**Crystals that contain tantalum: density and volume per atom**

Below are density and volume per atom for 8 crystals that contain tantalum. They come from calculations with CHGNet 0.3.0, carried out in the chgnet package. The mean atomic mass column comes from the formulas, not from the calculations.

\begin{tabular}{lrrr}
\hline
crystal & mean atomic mass (u) & density (g/cm³) & volume per atom (Å³) \\
\hline
TaAs (I4\_1md) & 128 & 12.04 & 17.64 \\
YTaGe2O8 (I-4m2) & 45 & 6.11 & 12.30 \\
Ta2NbO6 (P-3m1) & 61 & 9.61 & 10.57 \\
TaVCdO6 (Cm) & 49 & 6.23 & 13.04 \\
TiTaAl8 (P2/m) & 44 & 4.44 & 16.61 \\
Ta2O5 (Cmmm) & 63 & 7.41 & 14.14 \\
Ti2TaWN4 (P3m1) & 65 & 10.48 & 10.23 \\
TaPbNO2 (P4/mmm) & 87 & 10.60 & 13.60 \\
\hline
\end{tabular}

TaAs has the largest volume per atom here, at 17.64 Å³, and Ti2TaWN4 the smallest, at 10.23 Å³. Across these crystals, the volume per atom does not follow the mean atomic mass in any obvious way.